Table of lattice parameter a and minimum optical phonon frequency for crystals of space group P3m1 that contain nitrogen

Please find below the lattice parameter a and minimum optical phonon frequency of 9 crystals of space group P3m1 that contain nitrogen, which I calculated with PET-MAD-S 1.6 in UPET.

| crystal | a (Å) | min. optical phonon at Γ (cm⁻¹) |
|---|---|---|
| ZrTaNb4N6 | 3.00 | 76.56 |
| Sc2Ga3BiN6 | 3.15 | -77.02 |
| Al6PN5 | 3.18 | 94.45 |
| Al4In2As5N | 3.98 | 35.39 |
| InBN2 | 3.08 | 183.90 |
| AlGa4BN6 | 3.08 | 83.12 |
| ScAl5N6 | 3.16 | 84.07 |
| Ga3AlN4 | 3.16 | 109.99 |
| AlGa2SbN2 | 3.13 | 48.82 |

The lattice parameter a does not follow the minimum optical phonon frequency in any clear way here. I should point out that a negative phonon frequency in the table stands for an imaginary one, and that its presence shows the structure is not stable in the form considered.